The table below lists the volume per atom, transverse speed of sound and lattice parameter c of 6 crystals of space group P-6m2 that contain zinc, all calculated with PET-OMAD-S in UPET 0.3.1.

| crystal | volume per atom (Å³) | transverse speed of sound (km/s) | c (Å) |
|---|---|---|---|
| Mg7Zn | 21.049 | 2.9 | 5.02 |
| Li7Zn | 17.603 | 2.7 | 4.76 |
| Ti6ZnSn | 16.558 | 3.3 | 4.65 |
| Li6ZnCu | 15.564 | 2.2 | 4.55 |
| ZnHgPd6 | 15.001 | 1.8 | 4.52 |
| Zn7Ag | 14.142 | 2.2 | 4.35 |

As a rule, a larger lattice parameter c goes along with a higher transverse speed of sound in this table, though it doesn't hold for every pair. Mg7Zn doesn't fit that tendency. Its lattice parameter c is larger than that of Ti6ZnSn (5.02 Å against 4.65 Å), yet its transverse speed of sound is lower (2.9 km/s against 3.3 km/s). Of all the crystals listed, Ti6ZnSn has the highest transverse speed of sound and ZnHgPd6 the lowest transverse speed of sound: 3.3 km/s and 1.8 km/s, respectively.